The following table holds calculated volume per atom and density for 10 crystals of three elements. The calculations used PET-MAD-S 1.6+D3(BJ) and were run in UPET 0.3.1. The mean atomic mass is not a result of the calculations but follows directly from the formula.

```
crystal   structure  volume per atom (Å³)  density (g/cm³)  mean atomic mass (u)
Ga5InAs6       P3m1                23.381             5.40                    76
Hf3Se2S4       P3m1                23.207             6.53                    91
CsK2Bi      Heusler                40.124             4.35                   105
MgCdF4         Cmmm                12.919             4.56                    35
ZrHfO4        P-4m2                11.106             8.32                    56
CsAs4F13        I-4                16.372             3.83                    38
Mg3PbS4         R3m                24.892             3.41                    51
Ga3InAs4      P-43m                23.812             5.44                    78
Mo4Se3S5       P3m1                18.800             5.75                    65
Sc4InN5        R-3m                11.371             5.33                    36
```

The volume per atom ranges from 11.106 Å³ for ZrHfO4 to 40.124 Å³ for CsK2Bi. In most cases, where the mean atomic mass is higher, the volume per atom is larger too. Compare Hf3Se2S4 and Mg3PbS4: the first has the higher mean atomic mass, 91 u against 51 u, but its volume per atom is smaller, 23.207 Å³ against 24.892 Å³.